# Table of longitudinal speed of sound and shear modulus for crystals that contain oxygen

For 11 crystals that contain oxygen, the longitudinal speed of sound and shear modulus were calculated with MACE-MPA-0 using MACE 0.3.16. The results are given in the table below. The values of mean atomic mass were taken from the formulas and were not part of the computed results.

```
crystal,longitudinal speed of sound (km/s),mean atomic mass (u),shear modulus (GPa)
ScAl2GaO6 (P-3m1),8.68,26,97.0
Mg3ZnGe2O8 (R-3m),7.67,29,84.7
SrCaNb2O6 (Fm-3m),7.37,41,71.3
HfTi2RuO8 (C2/m),7.15,42,83.1
Cd2SiGeO6 (R3),6.02,42,54.6
Hf2TiNbO8 (I-4m2),6.52,52,71.8
CdSnO3 (R32),5.39,56,47.3
Sr3HfSnO7 (I4mm),6.05,56,74.3
LuGaIn2O6 (P-6m2),5.63,57,56.0
Ba2ScBiO6 (P4/mmm),5.41,62,66.7
HfTiPb2O6 (P4/mmm),5.63,74,86.3
```

In most cases, a higher longitudinal speed of sound was accompanied by a higher shear modulus. Compared with HfTiPb2O6, SrCaNb2O6 had a higher longitudinal speed of sound (7.37 km/s against 5.63 km/s) but a lower shear modulus (71.3 GPa against 86.3 GPa), contrary to the trend. The shear modulus was highest for ScAl2GaO6 (97.0 GPa) and lowest for CdSnO3 (47.3 GPa).

Whether all of these crystals can actually be made was not addressed by the calculations, and some of them exist only on paper.